Calculated values of the band gaps are reported for 20 crystals that contain germanium. PySCF was used throughout, with PBE0 as the method. The crystal structures had been relaxed beforehand with r2SCAN. Unlike the other columns, the mean atomic mass is determined by the composition alone and was not calculated.

| crystal | structure | band gap (eV) | mean atomic mass (u) |
|---|---|---|---|
| SiGeO4 | F-43m | 6.872 | 27 |
| GeCO4 | F-43m | 6.215 | 25 |
| SiGeO4 | Cmmm | 5.683 | 27 |
| GeSnO4 | F-43m | 4.436 | 43 |
| HfGeO4 | P-4m2 | 3.280 | 53 |
| BaAg2GeS4 | I-42m | 1.970 | 69 |
| Si7Ge | Amm2 | 1.881 | 34 |
| Si5Ge | P3m1 | 1.766 | 36 |
| Si3Ge | P-4m2 | 1.746 | 39 |
| Si7Ge | P-43m | 1.653 | 34 |
| Si3Ge5 | P-43m | 1.561 | 56 |
| SiGe | P-6m2 | 1.553 | 50 |
| BaAg2GeSe2S2 | Fmm2 | 1.534 | 81 |
| SiGe3 | P3m1 | 1.516 | 61 |
| Si3Ge4Sn | Pmm2 | 1.510 | 62 |
| SiGe3 | P-6m2 | 1.421 | 61 |
| Si3Ge | Fmm2 | 1.390 | 39 |
| SiGe2Sn | Cm | 1.311 | 73 |
| KGeI3 | cubic perovskite | 1.304 | 98 |
| Ge2TeS | Cm | 1.299 | 76 |

The band gap ranges from 1.299 eV for Ge2TeS to 6.872 eV for SiGeO4 (F-43m). In most cases, the band gap is smaller where the mean atomic mass is higher. A deviation is observed for BaAg2GeS4 compared with Si3Ge (Fmm2). Its mean atomic mass is higher (69 u against 39 u), but its band gap (1.970 eV) is larger than that of Si3Ge (Fmm2) (1.390 eV). The trend is not followed by HfGeO4 and Si7Ge (P-43m) either. With 53 u, HfGeO4 has the higher mean atomic mass of the two (compared with 34 u for Si7Ge (P-43m)), but its band gap of 3.280 eV is larger than that of Si7Ge (P-43m), 1.653 eV. A mean band gap of 5.297 eV is obtained for the 5 crystals that contain oxygen, and one of 1.561 eV for the remaining crystals.